## Worked example: band gaps of crystals of space group C222 that contain oxygen

Here are 13 crystals of space group C222 that contain oxygen together with their band gaps. These values are calculated, not measured: the method is PBE, and the program is GPAW. One column is different: the mean atomic mass is simply taken from the formula of each crystal.

<table>
<tr><th>crystal</th><th>band gap (eV)</th><th>mean atomic mass (u)</th></tr>
<tr><td>ZrC2O6</td><td>2.755</td><td>23.5</td></tr>
<tr><td>ZrSi2O6</td><td>5.053</td><td>27.0</td></tr>
<tr><td>Ti2NbVO8</td><td>0.000</td><td>30.6</td></tr>
<tr><td>ZrTi2MoO8</td><td>0.000</td><td>34.2</td></tr>
<tr><td>ZrGe2O6</td><td>3.928</td><td>36.9</td></tr>
<tr><td>ZrHfSi2O8</td><td>3.615</td><td>37.8</td></tr>
<tr><td>TiSn3O8</td><td>2.408</td><td>44.3</td></tr>
<tr><td>Hf2SiGeO8</td><td>3.270</td><td>48.8</td></tr>
<tr><td>HfTaGe2O8</td><td>0.000</td><td>52.7</td></tr>
<tr><td>ZrHf2NbO8</td><td>0.000</td><td>55.8</td></tr>
<tr><td>ZrHf3O8</td><td>4.039</td><td>62.9</td></tr>
<tr><td>ZrHfW2O8</td><td>0.000</td><td>63.8</td></tr>
<tr><td>ZrPb2O6</td><td>1.453</td><td>66.8</td></tr>
</table>

Now follow one element down its group in the periodic table: ZrC2O6 2.755 eV, ZrSi2O6 5.053 eV, ZrGe2O6 3.928 eV. The band gap does not change in one direction all the way. If we sort the crystals by band gap, the mean atomic mass values come out in no recognisable order. The mean band gap is 3.979 eV for the 3 crystals that contain silicon and 1.458 eV for those that do not.